The following table gives net spin moment per atom and degree of spin polarisation near the Fermi level for 15 crystals that contain oxygen, as calculated by GPAW at the WC level. Structure relaxation was carried out with PBE prior to the calculations reported here.

```json
[
  {"crystal": "BaRu2PbO6 (Imm2)", "net moment per atom (μB)": 0.35, "degree of spin polarisation (%)": 19},
  {"crystal": "SrRu2PbO6 (Imm2)", "net moment per atom (μB)": 0.33, "degree of spin polarisation (%)": 24},
  {"crystal": "Sr2HfRuO6 (P4/mmm)", "net moment per atom (μB)": 0.18, "degree of spin polarisation (%)": 38},
  {"crystal": "Al2TlCuO4 (P-6m2)", "net moment per atom (μB)": 0.02, "degree of spin polarisation (%)": 39},
  {"crystal": "TaFeSn2O6 (P4/mmm)", "net moment per atom (μB)": 0.39, "degree of spin polarisation (%)": 47},
  {"crystal": "Ca2NbFeO6 (Pmm2)", "net moment per atom (μB)": 0.38, "degree of spin polarisation (%)": 48},
  {"crystal": "Ba2NbFeO6 (Pmm2)", "net moment per atom (μB)": 0.42, "degree of spin polarisation (%)": 51},
  {"crystal": "TaFePb2O6 (P4/mmm)", "net moment per atom (μB)": 0.41, "degree of spin polarisation (%)": 51},
  {"crystal": "Ba2TaFeO6 (P4/mmm)", "net moment per atom (μB)": 0.42, "degree of spin polarisation (%)": 55},
  {"crystal": "La2AlFeO6 (P4/mmm)", "net moment per atom (μB)": 0.25, "degree of spin polarisation (%)": 57},
  {"crystal": "VWO4 (I-4m2)", "net moment per atom (μB)": 0.43, "degree of spin polarisation (%)": 74},
  {"crystal": "ScNiAu2O4 (P-3m1)", "net moment per atom (μB)": 0.12, "degree of spin polarisation (%)": 84},
  {"crystal": "TiVO4 (Imm2)", "net moment per atom (μB)": 0.16, "degree of spin polarisation (%)": 93},
  {"crystal": "LaTiO3 (P3m1)", "net moment per atom (μB)": 0.20, "degree of spin polarisation (%)": 93},
  {"crystal": "TiVO4 (I-4m2)", "net moment per atom (μB)": 0.16, "degree of spin polarisation (%)": 94}
]
```

There is no evident relation between degree of spin polarisation near the Fermi level and net spin moment per atom among these crystals. The largest value of degree of spin polarisation near the Fermi level belongs to TiVO4 (I-4m2) (94 %), the smallest to BaRu2PbO6 (19 %). Crystals that contain titanium (3 entries) have a mean degree of spin polarisation near the Fermi level of 93 %, the others one of 49 %.